# Table of mean nearest-neighbour distance and surface energy for films that contain ruthenium

This table covers 11 films that contain ruthenium. For each one it gives the mean nearest-neighbour distance and surface energy. We calculated these with PET-OMAD-S, using UPET 0.3.1.

```
crystal          crystal structure    film  mean nearest-neighbour distance (Å)  surface energy (J/m²)
RuMo(11-20)                WC type   5.5 Å                                2.579                  2.903
Rh4Ru3(100)                   C2/m  13.4 Å                                2.597                  2.810
TiRu(110)                CsCl type  10.9 Å                                2.587                  2.623
Ru2Si(001)                    Pnma  11.1 Å                                2.415                  2.555
Zr3Ru2WSi3(010)               Amm2  11.9 Å                                2.550                  2.525
Al4RuOs(110)                  C2/m   5.9 Å                                2.528                  2.362
RuMoN2(11-20)             P6_3/mmc   4.3 Å                                2.020                  2.192
RuTe2(100)                    Pnnm   8.0 Å                                2.550                  1.490
RuWO4(100)                    Cmmm  13.6 Å                                1.913                  1.415
LaRuSi3(100)                  I4mm   8.5 Å                                2.499                  1.221
RuTeSe(100)                 Pmn2_1   9.8 Å                                2.441                  1.170
```

The mean nearest-neighbour distance and the surface energy tend to rise together. A crystal with a larger mean nearest-neighbour distance usually has a higher surface energy too. RuTe2(100) does not fit the trend when compared with Ru2Si(001). It has the larger mean nearest-neighbour distance of the two (2.550 Å and 2.415 Å). However, its surface energy is lower (1.490 J/m² and 2.555 J/m²).